Formation energy, elastic constant C11 and band gap for a set of crystals that contain strontium

The table lists the formation energy, elastic constant C11 and band gap of 8 crystals that contain strontium, calculated with GAM in VASP.

```
crystal            formation energy (eV/atom)  C11 (GPa)  band gap (eV)
SrCa2Te3 (P-3m1)                      −1.2777      57.02            1.8
SrCa2Se3 (P-3m1)                      −1.6366      77.39            2.3
SrCa2SbN (P4/mmm)                     −0.5566      96.26            0.0
SrRhAs (P6_3/mmc)                     −0.4708     120.92            0.0
Sr2Au2AsP (P-6m2)                     −0.5453     112.61            0.0
SrCa2S3 (P-3m1)                       −1.8197      98.17            2.7
SrIrAs (P6_3/mmc)                     −0.3322     149.33            0.0
SrB2C2 (I4/mcm)                       −0.0156     381.19            0.5
```

The elastic constant C11 generally follows the formation energy. A higher formation energy usually comes with a higher elastic constant C11, though not in every case. One counterexample is SrCa2Te3, whose formation energy of −1.2777 eV/atom is higher than that of SrCa2S3 (−1.8197 eV/atom), although its elastic constant C11, 57.02 GPa, is lower than the 98.17 GPa of SrCa2S3. Of the crystals listed, 4 contain calcium. Their mean elastic constant C11 is 82.21 GPa, while that of the others is 191.01 GPa.